Effective electron mass, effective hole mass and band gap for a set of crystals of three elements

Values: effective electron mass, effective hole mass and band gap of 8 crystals of three elements, obtained from LDA+U calculations run in SIESTA 5.4.2. Structures: relaxed with PBEsol before these calculations.

<table>
<tr><th>crystal</th><th>structure</th><th>electron mass (mₑ)</th><th>hole mass (mₑ)</th><th>band gap (eV)</th></tr>
<tr><td>Ca3VSe4</td><td>Pm-3m</td><td>1.0</td><td>0.36</td><td>1.965</td></tr>
<tr><td>MgHfO3</td><td>Cmce</td><td>0.6</td><td>1.41</td><td>3.241</td></tr>
<tr><td>CdSO4</td><td>Cmcm</td><td>0.4</td><td>1.49</td><td>2.889</td></tr>
<tr><td>AgNbO3</td><td>R3c</td><td>1.0</td><td>1.68</td><td>1.734</td></tr>
<tr><td>HfGeO4</td><td>Pmn2_1</td><td>0.4</td><td>1.70</td><td>1.872</td></tr>
<tr><td>ZrTiO4</td><td>I4_1md</td><td>1.0</td><td>2.06</td><td>2.623</td></tr>
<tr><td>NiCO3</td><td>R-3c</td><td>3.1</td><td>2.55</td><td>3.573</td></tr>
<tr><td>Ca3VO4</td><td>Pm-3m</td><td>0.9</td><td>2.94</td><td>2.700</td></tr>
</table>

The band gap ranges from 1.734 eV for AgNbO3 to 3.573 eV for NiCO3. Here effective hole mass and band gap vary without a clear connection.